## Calculated basal-plane thermal expansion coefficient at 300 K, shear modulus and mean nearest-neighbour distance for crystals of two elements

Below are basal-plane thermal expansion coefficient at 300 K, shear modulus and mean nearest-neighbour distance of 10 crystals of two elements. None of the values is measured. They were computed in VASP with PBEsol.

| crystal | structure | basal-plane thermal expansion coefficient at 300 K (×10⁻⁶/K) | shear modulus (GPa) | mean nearest-neighbour distance (Å) |
|---|---|---|---|---|
| SnC | wurtzite | 3.94 | 90.13 | 2.18 |
| TaN | I4_1md | 4.31 | 269.98 | 2.21 |
| BeTe | wurtzite | 7.41 | 40.49 | 2.43 |
| MgF2 | rutile | 7.89 | 51.57 | 1.98 |
| CrSi2 | P6_222 | 8.14 | 167.20 | 2.45 |
| VSe | WC type | 8.71 | 100.26 | 2.49 |
| InNi | P6/mmm | 11.03 | 57.51 | 2.61 |
| InAs | NiAs type | 15.85 | 24.44 | 2.84 |
| CdS | NiAs type | 15.92 | 16.26 | 2.72 |
| BeF2 | P3_121 | 30.46 | 21.41 | 1.55 |

Sorting by basal-plane thermal expansion coefficient at 300 K roughly reverses the order by shear modulus. The crystals with a larger basal-plane thermal expansion coefficient at 300 K mostly show a lower shear modulus. Compare VSe with BeTe. The basal-plane thermal expansion coefficient at 300 K of VSe is larger, at 8.71 ×10⁻⁶/K against 7.41 ×10⁻⁶/K. The shear modulus of VSe is higher, at 100.26 GPa against 40.49 GPa. This breaks the trend. No crystal here exceeds BeF2 in basal-plane thermal expansion coefficient at 300 K, at 30.46 ×10⁻⁶/K. None falls below SnC, at 3.94 ×10⁻⁶/K.